Table of densities of states near the Fermi level for crystals of space group P4/nmm that contain antimony

Below are the densities of states near the Fermi level of 15 crystals of space group P4/nmm that contain antimony. They were calculated, not measured. The method was r2SCAN, and the program was VASP 6.6.1. The geometries come from a prior relaxation with PBEsol. Unlike the other columns, the mean atomic mass is fixed by the formula.

```
crystal    DOS within 0.2 eV of the Fermi level (states/eV per atom)  mean atomic mass (u)
LaAgSb2                                                        0.231                 122.6
MgMnSb2                                                        0.383                  80.7
LaZnSb2                                                        0.376                 112.0
LaAuSb2                                                        0.280                 144.8
SmSbTe                                                         1.244                 133.2
Na2ScBiSb                                                      0.830                  84.3
Sb2PClO                                                        0.167                  65.2
ZrGeSb                                                         0.318                  95.2
Zn2Sb                                                          0.337                  84.2
Cu2Sb                                                          0.270                  83.0
YAgSb2                                                         0.262                 110.1
SrCu2Sb2                                                       0.296                  91.6
CeZnSbO                                                        0.564                  85.8
BaZnPdSb2                                                      0.299                 110.5
KPbSb                                                          0.342                 122.7
```

No crystal in the table exceeds the density of states near the Fermi level of SmSbTe, which is 1.244 states/eV per atom. None falls below that of Sb2PClO, which is 0.167 states/eV per atom. In this table, the mean atomic mass does not follow the density of states near the Fermi level in any clear way. A similar density of states near the Fermi level does not imply a similar mean atomic mass. Zn2Sb has 0.337 states/eV per atom and KPbSb has 0.342 states/eV per atom. The mean atomic masses are 84.2 u and 122.7 u.